For 8 strontium vacancies, the outward shift of the neighbours and defect formation energy were calculated with r2SCAN, using the unnamed code. The results are given in the table below.

| crystal | crystal structure | defect | mean outward shift of neighbours (Å) | defect formation energy (eV) |
|---|---|---|---|---|
| SrAu5 | P6/mmm | Sr vacancy, cell of 53 atoms | −0.029 | 0.30 |
| Ba2SrSi6 | P-1 | Sr vacancy, cell of 35 atoms | 0.001 | 2.59 |
| SrCu2Sb2 | P4/nmm | Sr vacancy, cell of 29 atoms | −0.021 | 3.57 |
| SrCd2Sb2 | P-3m1 | Sr vacancy, cell of 44 atoms | −0.068 | 3.87 |
| Sr2AlMoO6 | Fm-3m | Sr vacancy, cell of 39 atoms | 0.047 | 4.71 |
| Sr3Ir2O7 | Ccce | Sr vacancy (8-fold site), cell of 47 atoms | 0.094 | 6.75 |
| Sr3NbAl2O9 | P-3m1 | Sr vacancy (site 2 of 2), cell of 44 atoms | 0.060 | 9.65 |
| BaSrTi2O6 | R3m | Sr vacancy, cell of 39 atoms | 0.085 | 9.74 |

The defect formation energy ranges from 0.30 eV for the Sr vacancy in SrAu5 to 9.74 eV for the Sr vacancy in BaSrTi2O6. In most cases, a larger outward shift of the neighbours goes together with a higher defect formation energy. Compare the Sr vacancy in Ba2SrSi6 and the Sr vacancy in SrCd2Sb2: the outward shift of the neighbours is larger for the Sr vacancy in Ba2SrSi6 (0.001 Å as opposed to −0.068 Å), yet the defect formation energy of the Sr vacancy in Ba2SrSi6 is lower, at 2.59 eV against 3.87 eV. The 4 crystals that contain oxygen have a mean defect formation energy of 7.71 eV. For the others, the mean is 2.58 eV. Each defect is neutral, and the pure elements serve as the source and sink for the atoms exchanged.